Comparison of maximum atomic spin moment and lattice parameter a across crystals of space group Imma

Calculations with PBE+U in VASP gave the maximum atomic spin moment and lattice parameter a of the 14 crystals of space group Imma shown below.

| crystal | max. spin moment of an atom (μB) | a (Å) |
|---|---|---|
| Mn2Ag2F7 | 4.57 | 7.61 |
| VFeAgO4 | 3.75 | 5.99 |
| KNiPdF5 | 1.83 | 6.15 |
| Gd3GaPd5 | 6.93 | 7.33 |
| KMn2F5 | 4.66 | 6.34 |
| K2MnCoF7 | 4.57 | 7.75 |
| InNiAg2F7 | 1.84 | 7.59 |
| MnTlNiF6 | 3.84 | 7.21 |
| CsNiRhF6 | 1.83 | 7.38 |
| RbNiAgF5 | 1.81 | 6.26 |
| KAlNiF6 | 1.84 | 7.10 |
| LiMnBiO4 | 3.87 | 5.95 |
| RbMnAlF6 | 4.68 | 7.25 |
| ZnAlFeO4 | 4.30 | 5.86 |

- Within this set, the lattice parameter a does not follow the maximum atomic spin moment in any recognizable way.
- Dividing the table by whether the crystals contain oxygen gives 3 crystals with a mean lattice parameter a of 5.93 Å and a remainder with a mean of 7.09 Å.
- The largest lattice parameter a in the table belongs to K2MnCoF7 (7.75 Å), the smallest to ZnAlFeO4 (5.86 Å).